# Band gaps computed for crystals that contain oxygen

The table below lists the band gaps of 11 crystals that contain oxygen, calculated with PBE in GPAW. The geometries used here come from an earlier relaxation with PBEsol. The mean atomic mass column is derived from the formula of each crystal, not calculated.

```
crystal	band gap (eV)	mean atomic mass (u)
Li4C2SO5 (C2)	3.669	13.65
TiVO4 (I-4m2)	0.000	27.13
TiGe2O6 (I4/mmm)	0.000	32.12
Nb4AsP3O16 (P1)	2.231	33.14
ZrNb3O8 (C222)	0.000	41.49
TaAlO4 (I-4m2)	2.343	45.32
Zr3HfO8 (P-42m)	4.152	48.35
ZnIn2O4 (Pnma)	0.769	51.29
HfO2 (Pbca)	4.063	70.16
IrWO4 (P-42_1m)	0.000	73.34
InPbO3 (cubic perovskite)	0.000	74.00
```

Knowing the mean atomic mass of a crystal in this table says little about its band gap.